# Crystals that contain boron: densities of states near the Fermi level

Below you'll find densities of states near the Fermi level of 6 crystals that contain boron, as calculated with WC in PySCF. All calculations start from structures already relaxed with PBEsol. Keep in mind that the mean atomic mass is simply worked out from the formula.

```json
[
  {"crystal": "Ta2B (CdI2 type)", "mean atomic mass (u)": 124.2, "DOS within 0.2 eV of the Fermi level (states/eV per atom)": 0.7},
  {"crystal": "BSbN2 (P-4m2)", "mean atomic mass (u)": 40.1, "DOS within 0.2 eV of the Fermi level (states/eV per atom)": 0.5},
  {"crystal": "FeB (Pnma)", "mean atomic mass (u)": 33.3, "DOS within 0.2 eV of the Fermi level (states/eV per atom)": 0.8},
  {"crystal": "NdB6 (Pm-3m)", "mean atomic mass (u)": 29.9, "DOS within 0.2 eV of the Fermi level (states/eV per atom)": 0.6},
  {"crystal": "LaB6 (Pm-3m)", "mean atomic mass (u)": 29.1, "DOS within 0.2 eV of the Fermi level (states/eV per atom)": 0.1},
  {"crystal": "YB6 (Pm-3m)", "mean atomic mass (u)": 22.0, "DOS within 0.2 eV of the Fermi level (states/eV per atom)": 0.1}
]
```

Crystals with a higher mean atomic mass mostly have a higher density of states near the Fermi level as well, though not in every case. Compare Ta2B with FeB: Ta2B has the higher mean atomic mass, 124.2 u against 33.3 u, while its density of states near the Fermi level of 0.7 states/eV per atom is lower than the 0.8 states/eV per atom of FeB.